The values of density and volume per atom shown here for 7 crystals of space group Imma that contain copper come from PBE calculations carried out in VASP 6.6.1. The mean atomic mass was worked out from the formula of each crystal, not from the calculations.

```
crystal   density (g/cm³)  mean atomic mass (u)  volume per atom (Å³)
YCoCu               7.282                 70.46                  16.1
AlCu                5.463                 45.26                  13.8
MnFeCuO4            5.497                 34.05                  10.3
InCuAu             11.459                125.11                  18.1
YFeCu               7.000                 69.43                  16.5
CuAgO4              4.845                 39.24                  13.4
YNiCu               7.148                 70.38                  16.3
```

On the whole, crystals with a larger volume per atom also have a higher mean atomic mass, though the trend is not strict. This does not hold for YFeCu and YCoCu. The volume per atom of YFeCu is larger (16.5 Å³ against 16.1 Å³), but its mean atomic mass of 69.43 u is lower than the 70.46 u of YCoCu. Averaged over the 3 entries that contain yttrium, the volume per atom comes to 16.3 Å³, against 13.9 Å³ for the remaining crystals. The volume per atom ranges from 10.3 Å³ for MnFeCuO4 up to 18.1 Å³ for InCuAu.